Calculated formation energy, band gap and density of crystals of space group Cmc2_1 that contain silicon

The following table gives the calculated formation energy, band gap and density for each of 10 crystals of space group Cmc2_1 that contain silicon. All values were obtained with r2SCAN in VASP.

```
crystal     formation energy (eV/atom)  band gap (eV)  density (g/cm³)
TiSiO4                         -3.1262            4.6              1.9
ZrW3Si4                        -0.1324            0.0             10.5
ZrTi3Si4                       -0.8157            0.0              4.6
Hf3CoNiSi3                     -0.8662            0.0             10.2
Zr2NiPtSi4                     -0.4981            0.0              7.2
Pt4Si3Ge                       -0.6356            0.0             12.6
ZrTa3Si4                       -0.5410            0.0              9.9
ZrHf3Si4                       -0.8857            0.0              9.0
Si2N2O                         -1.8764            5.6              2.8
LiSi2N3                        -1.3730            5.7              3.0
```

The density ranges from 1.9 g/cm³ for TiSiO4 to 12.6 g/cm³ for Pt4Si3Ge. In most cases, the crystals whose density is higher are those whose band gap is smaller. Consider, as a counterexample, LiSi2N3 and TiSiO4. The density is 3.0 g/cm³ for LiSi2N3 and 1.9 g/cm³ for TiSiO4, whereas the band gap is 5.7 eV and 4.6 eV, so the band gap of LiSi2N3 is larger despite its higher density.